The table lists Young's modulus and elastic constant C12 for 12 crystals of three elements, calculated with PET-OMAD-S in UPET.

| crystal | structure | Young's modulus (GPa) | C12 (GPa) |
|---|---|---|---|
| YSc2N3 | I4/mmm | 345.12 | 91.12 |
| TaVN2 | P3m1 | 149.01 | 246.40 |
| SrSb2O6 | P-31m | 115.74 | 103.08 |
| NbVC2 | P4/mmm | 393.43 | 220.50 |
| Ga2InP3 | I-4m2 | 93.87 | 31.24 |
| Zr3Hf4N7 | R-3m | 367.99 | 140.16 |
| LiW6Se8 | R-3 | 66.25 | 25.12 |
| CsLiTe | P4/nmm | 20.36 | 7.31 |
| Ca4Sb2O | I4/mmm | 83.28 | 29.51 |
| Zn6TeSe5 | R3 | 69.09 | 45.08 |
| LiMgSb | half-Heusler | 60.50 | 23.55 |
| MgAlSi | P4/nmm | 52.35 | 34.99 |

Elastic constant C12 ranges from 7.31 GPa for CsLiTe to 246.40 GPa for TaVN2. Elastic constant C12 and Young's modulus tend to rise together: where elastic constant C12 is higher, Young's modulus is usually higher. TaVN2 and Zr3Hf4N7 go against this tendency. TaVN2 has the higher elastic constant C12 (246.40 GPa against 140.16 GPa), yet its Young's modulus is lower: 149.01 GPa against 367.99 GPa. Zn6TeSe5 is also an exception: it has the higher elastic constant C12 (45.08 GPa against 31.24 GPa for Ga2InP3), yet its Young's modulus is lower, at 69.09 GPa against 93.87 GPa. For the 3 crystals that contain nitrogen, the mean elastic constant C12 comes to 159.23 GPa. The other crystals give 57.82 GPa.